Surface energy and band gap of films that contain magnesium

The calculations used LDA in VASP 6.6.1 and cover 12 films that contain magnesium. For each, the table gives the surface energy and band gap.

\begin{tabular}{lrrrr}
\hline
crystal & crystal structure & film & surface energy (J/m²) & band gap (eV) \\
\hline
MgAg(10-10) & R-3m & 4.3 Å & 0.99 & 0.000 \\
YMgGa(10-10) & P-62m & 18.5 Å & 1.52 & 0.000 \\
Mg3Cd(111) & Cu3Au type & 12.5 Å & 0.64 & 0.000 \\
BaMg2(10-10) & P6\_3/mmc & 5.6 Å & 0.56 & 0.000 \\
Mg2PtSi(10-10) & P6\_3/mmc & 3.7 Å & 1.45 & 0.000 \\
MgAl2(11-20) & P-3m1 & 4.4 Å & 0.96 & 0.000 \\
LuMg3(111) & Cu3Au type & 13.0 Å & 0.98 & 0.000 \\
MgTiB4(11-20) & P6/mmm & 7.5 Å & 3.71 & 0.000 \\
Mg2Ge(110) & antifluorite & 13.5 Å & 0.89 & 0.351 \\
MgS(10-10) & P6\_3mc & 10.3 Å & 0.79 & 2.420 \\
MgO(001) & rock salt & 4.2 Å & 1.17 & 3.478 \\
MgF2(001) & rutile & 7.5 Å & 1.29 & 5.987 \\
\hline
\end{tabular}

The band gap does not follow the surface energy in any clear way here. MgTiB4(11-20) shows the highest surface energy, 3.71 J/m². At the other end, BaMg2(10-10) has the lowest surface energy, 0.56 J/m².